The table lists 6 crystals of space group Cmc2_1 together with their density, mean nearest-neighbour distance and band gap. All values were calculated with PW91 in SIESTA.

```json
[
  {"crystal": "Si2N2O", "density (g/cm³)": 2.7, "mean nearest-neighbour distance (Å)": 1.69, "band gap (eV)": 5.05},
  {"crystal": "Li2SiO3", "density (g/cm³)": 2.5, "mean nearest-neighbour distance (Å)": 1.74, "band gap (eV)": 5.04},
  {"crystal": "Li2GeO3", "density (g/cm³)": 3.3, "mean nearest-neighbour distance (Å)": 1.84, "band gap (eV)": 3.35},
  {"crystal": "Ti2N2O", "density (g/cm³)": 2.8, "mean nearest-neighbour distance (Å)": 1.86, "band gap (eV)": 2.05},
  {"crystal": "Ga2InP3", "density (g/cm³)": 4.2, "mean nearest-neighbour distance (Å)": 2.43, "band gap (eV)": 0.93},
  {"crystal": "Cs2S3", "density (g/cm³)": 3.4, "mean nearest-neighbour distance (Å)": 2.66, "band gap (eV)": 1.32}
]
```

Look at the column for the density. Its largest entry, 4.2 g/cm³, is that of Ga2InP3. Its smallest entry, 2.5 g/cm³, is that of Li2SiO3. Next we compare the band gap with the density. Crystals with a larger band gap mostly have a lower density. An exception to the trend: Si2N2O has a larger band gap than Li2SiO3 (5.05 eV against 5.04 eV), but a higher density (2.7 g/cm³ against 2.5 g/cm³). With PW91, calculated band gaps usually come out smaller than measured band gaps.